**Calculated band gaps for crystals that contain tellurium**

This page collects 16 crystals that contain tellurium together with their band gaps, which we calculated with HSE06 using VASP 6.6.1. These calculations start from structures that had already been relaxed with PBE. The mean atomic mass in the table was not calculated but simply worked out from each formula.

```
crystal         structure  band gap (eV)  mean atomic mass (u)
MgHgTeSe             Pmm2            1.1                 107.9
Sc2TeO2            I4/mmm            0.6                  49.9
MgCd2Te3             P3m1            1.8                 105.3
Sc2GeTe3Se           Imm2            1.0                  89.2
CsNaTe             P4/nmm            2.7                  94.5
Cd3TeSe2             Immm            0.0                 103.8
Cd2HgTe3            I-4m2            0.8                 134.7
Cd4TeSe3            P-43m            1.3                 101.8
ZnHgSnTe3            P3m1            0.9                 127.9
Na6TeC              P-6m2            0.0                  34.7
Zn4CdTe2S3            R3m            1.3                  72.5
Na2Te        antifluorite            2.8                  57.9
RuTe2                Pa-3            0.7                 118.8
MnCdTe2            P4/mmm            0.0                 105.6
Cd5HgTe4Se2          P3m1            0.6                 119.2
Cd4Te3Se            P-43m            1.3                 113.9
```

Knowing the band gap of a crystal here does not tell you much about its mean atomic mass, since the two are not related in any obvious way. Splitting the table helps here: the 3 crystals that contain sodium reach a mean band gap of 1.8 eV, and the remaining ones 0.9 eV.